Tabulated are calculated lattice parameter a, density of states near the Fermi level, density and lattice parameter b (PBEsol, Quantum ESPRESSO) for 6 crystals of space group Pm that contain silicon.

```
crystal     a (Å)  DOS within 0.2 eV of the Fermi level (states/eV per atom)  density (g/cm³)   b (Å)
Pt4Si3Ge    5.623                                                       0.23             12.8  3.6255
NiPt2IrSi4  5.380                                                       0.25             11.2  3.5079
Pd4Si3Ge    5.643                                                       0.24              8.1  3.4375
TiCo2IrSi4  5.121                                                       0.70              7.9  3.6756
CoNi3SiGe3  5.272                                                       0.30              7.9  3.3268
Ni4Si3Ge    5.175                                                       0.28              6.7  3.3607
```

A larger lattice parameter a tends to go with a lower density of states near the Fermi level. Pd4Si3Ge and Pt4Si3Ge run against this trend. The lattice parameter a of Pd4Si3Ge is larger (5.643 Å against 5.623 Å), but its density of states near the Fermi level is higher (0.24 states/eV per atom against 0.23 states/eV per atom).